This entry covers 16 crystals that contain yttrium. Their densities of states near the Fermi level were calculated with LAK, using VASP. All calculations start from structures that had been relaxed with PBEsol. The mean atomic mass is not a calculated result. It follows from the formula.

<table>
<tr><th>crystal</th><th>structure</th><th>mean atomic mass (u)</th><th>DOS within 0.2 eV of the Fermi level (states/eV per atom)</th></tr>
<tr><td>Lu2Y</td><td>R-3m</td><td>146</td><td>1.51</td></tr>
<tr><td>Y4GaSb</td><td>R-3m</td><td>91</td><td>0.76</td></tr>
<tr><td>Y2MgCdNi</td><td>Cmmm</td><td>75</td><td>0.74</td></tr>
<tr><td>YMo4N5</td><td>P4/mmm</td><td>54</td><td>0.70</td></tr>
<tr><td>LiY2MgNi</td><td>Cmmm</td><td>54</td><td>0.61</td></tr>
<tr><td>YZnPb</td><td>half-Heusler</td><td>120</td><td>0.56</td></tr>
<tr><td>YMn2Si2</td><td>I4/mmm</td><td>51</td><td>0.50</td></tr>
<tr><td>Y2InPdPb4</td><td>P4/mmm</td><td>153</td><td>0.46</td></tr>
<tr><td>YSi</td><td>Cmcm</td><td>58</td><td>0.45</td></tr>
<tr><td>Y2InPdSn4</td><td>P4/mmm</td><td>109</td><td>0.44</td></tr>
<tr><td>Y2InPdSi4</td><td>P4/mmm</td><td>64</td><td>0.42</td></tr>
<tr><td>Y2InPdGe4</td><td>P4/mmm</td><td>86</td><td>0.42</td></tr>
<tr><td>LuYPCl</td><td>R3m</td><td>83</td><td>0.32</td></tr>
<tr><td>YAgSb2</td><td>P4/nmm</td><td>110</td><td>0.26</td></tr>
<tr><td>YAg2B2C</td><td>I4/mmm</td><td>56</td><td>0.23</td></tr>
<tr><td>YFeO3</td><td>R-3c</td><td>39</td><td>0.19</td></tr>
</table>

No clear link between density of states near the Fermi level and mean atomic mass appears here. The highest density of states near the Fermi level here is 1.51 states/eV per atom, for Lu2Y. The lowest is 0.19 states/eV per atom, for YFeO3.